# Calculated band gap and volume per atom of crystals of four elements

The table below gives the calculated band gap and volume per atom of 11 crystals of four elements, obtained with PBE+D3(BJ) in the unnamed plane-wave code. Unlike the other columns, the mean atomic mass comes straight from the formula rather than from the calculations.

| crystal | mean atomic mass (u) | band gap (eV) | volume per atom (Å³) |
|---|---|---|---|
| BH8C2N (P-1) | 4.7 | 5.4 | 7.95 |
| H7C2SN (Cc) | 7.0 | 3.7 | 9.42 |
| LaTaNO2 (Imma) | 73.2 | 0.0 | 13.13 |
| ZnGaSiH (P3m1) | 41.0 | 0.0 | 15.28 |
| Na2AgAsF6 (Fm-3m) | 34.3 | 1.9 | 16.89 |
| Na2AgAsF6 (I4mm) | 34.3 | 2.4 | 17.22 |
| LaRuAsO (P4/nmm) | 82.7 | 0.0 | 17.75 |
| Cs2Mo2PbO8 (R-3m) | 61.0 | 3.5 | 19.38 |
| Cu2ZnSnS4 (I-4) | 54.9 | 0.1 | 19.62 |
| BaAlSiH (P3m1) | 48.4 | 0.7 | 20.37 |
| BaZnSbF (P4/nmm) | 85.9 | 0.0 | 23.64 |

On the whole, the mean atomic mass is higher where the volume per atom is larger. Not every pair fits. Na2AgAsF6 (I4mm) has a volume per atom of 17.22 Å³ and LaTaNO2 one of 13.13 Å³, yet the mean atomic mass of Na2AgAsF6 (I4mm) (34.3 u) is lower than that of LaTaNO2 (73.2 u). BaAlSiH and LaRuAsO are a further exception: BaAlSiH has the larger volume per atom (20.37 Å³ against 17.75 Å³), yet its mean atomic mass is lower (48.4 u against 82.7 u). Averaged over the 3 crystals that contain nitrogen, the volume per atom is 10.17 Å³. For the others it is 18.77 Å³. Of these crystals, BaZnSbF has the largest volume per atom, at 23.64 Å³, whilst BH8C2N has the smallest volume per atom, at 7.95 Å³.